Using CP2K 2026.2 and optB88-vdW, we calculated the energy above the bulk, band gap, layer spacing and mean nearest-neighbour distance for 10 sheets that contain sulfur, and the table shows the results.

| crystal | form | energy above the bulk (J/m²) | band gap (eV) | layer spacing (Å) | mean nearest-neighbour distance (Å) |
|---|---|---|---|---|---|
| Al2SeS | 2 layers | 0.34 | 1.7 | 8.06 | 2.40 |
| Hf3Se5S | 2 layers | 0.38 | 0.7 | 6.21 | 2.63 |
| ZrHfSe2S2 | 2 layers | 0.39 | 0.7 | 6.06 | 2.60 |
| ZrHfS4 | 3 layers | 0.42 | 1.1 | 5.83 | 2.55 |
| ZrNbTe2S2 | 2 layers | 0.45 | 0.0 | 6.59 | 2.63 |
| HfPtSe2S2 | 2 layers | 0.46 | 0.3 | 6.00 | 2.50 |
| HfTaSe2S2 | 2 layers | 0.47 | 0.0 | 6.07 | 2.54 |
| ZnSiS3 | 2 layers | 0.48 | 0.0 | 8.94 | 2.33 |
| WTeS | 2 layers | 0.59 | 0.0 | 6.78 | 2.55 |
| GeSb2Te2S2 | 2 layers | 0.86 | 0.0 | 13.40 | 2.85 |

No crystal in the table exceeds the energy above the bulk of GeSb2Te2S2, at 0.86 J/m², and none falls below that of Al2SeS, at 0.34 J/m². Crystals with a higher energy above the bulk tend to have a smaller band gap, though not in every case. Compare ZrHfS4 with Hf3Se5S. ZrHfS4 has a higher energy above the bulk, 0.42 J/m² against 0.38 J/m², and still its band gap, at 1.1 eV, is larger than that of Hf3Se5S, at 0.7 eV.